Crystals that contain tungsten compared by densities of states near the Fermi level

In this section we look at 10 crystals that contain tungsten, whose densities of states near the Fermi level were calculated with PW91 in SIESTA and are given in the table below. The geometries entering these calculations come from a prior relaxation with PBEsol. We should add that the mean atomic mass does not come from the calculations, since it is fixed by the chemical formula alone.

\begin{tabular}{lrrr}
\hline
crystal & structure & mean atomic mass (u) & DOS within 0.2 eV of the Fermi level (states/eV per atom) \\
\hline
PdWSi & half-Heusler & 106 & 1.712 \\
W2N & I4\_1/amd & 127 & 0.563 \\
ZrWSi & Ima2 & 101 & 0.547 \\
TaWMoAs3 & P3m1 & 114 & 0.522 \\
W3Mo2 & C2/m & 149 & 0.520 \\
Ga3W2 & P4/m & 115 & 0.476 \\
TaWMoN3 & P3m1 & 84 & 0.451 \\
TaWMoP3 & P3m1 & 92 & 0.447 \\
WO2 & P4\_2/mnm & 72 & 0.250 \\
TiWO5 & Amm2 & 45 & 0.090 \\
\hline
\end{tabular}

- The density of states near the Fermi level ranges from 0.090 states/eV per atom for TiWO5 up to 1.712 states/eV per atom for PdWSi.
- In most cases, a crystal with a higher mean atomic mass also has a higher density of states near the Fermi level, though this should be read as a tendency rather than a strict rule.
- W3Mo2 is one case that doesn't fit. Its mean atomic mass of 149 u is higher than the 106 u of PdWSi. Its density of states near the Fermi level of 0.520 states/eV per atom is lower than the 1.712 states/eV per atom of PdWSi.
- A further exception appears when we compare Ga3W2 with ZrWSi. Although Ga3W2 has a higher mean atomic mass than ZrWSi, 115 u as opposed to 101 u, its density of states near the Fermi level is lower, at 0.476 states/eV per atom compared with 0.547 states/eV per atom.
- Along TaWMoN3 0.451 states/eV per atom, TaWMoP3 0.447 states/eV per atom, TaWMoAs3 0.522 states/eV per atom, where only one element changes and it descends its group, the density of states near the Fermi level shows no consistent rise or fall.